The table lists the Young's modulus and transverse speed of sound of 13 crystals that contain nickel, calculated with PET-OMat-S in UPET.

| crystal | structure | Young's modulus (GPa) | transverse speed of sound (km/s) |
|---|---|---|---|
| Sc3Al3Ga2Ni | P-62m | 164.8 | 3.936 |
| Mn2FeNi | P4/mmm | 235.8 | 3.687 |
| MnFe2CoNi8 | Pmm2 | 233.2 | 3.254 |
| Co2Ni3Ru3 | P-4m2 | 261.8 | 3.132 |
| Ta2CoNiSi2 | R3m | 238.2 | 3.045 |
| MnNi5PtRu | Immm | 219.6 | 2.771 |
| Ni3PdIr2Si3 | Amm2 | 206.2 | 2.639 |
| Mn2Ni3Pd2Pt | Pmm2 | 193.9 | 2.628 |
| CoNiPdPt | P4mm | 215.4 | 2.527 |
| Ni2Pd2SiGe3 | Pm | 122.1 | 2.371 |
| Ni3Sn2Sb2 | Cm | 109.4 | 2.208 |
| In2Ni3Sn2 | C2/m | 104.5 | 2.180 |
| NiPd5Te6 | P-3m1 | 58.9 | 1.556 |

The highest transverse speed of sound belongs to Sc3Al3Ga2Ni (3.936 km/s), the lowest to NiPd5Te6 (1.556 km/s). Ranking the crystals by transverse speed of sound and by Young's modulus gives broadly similar orders, with a higher transverse speed of sound usually meaning a higher Young's modulus. Counter to this tendency, the Young's modulus of Sc3Al3Ga2Ni (164.8 GPa) is lower than that of Ta2CoNiSi2 (238.2 GPa), even though the transverse speed of sound of Sc3Al3Ga2Ni is higher (3.936 km/s vs 3.045 km/s). The 5 crystals that contain palladium have a mean transverse speed of sound of 2.344 km/s, the others a mean of 3.027 km/s.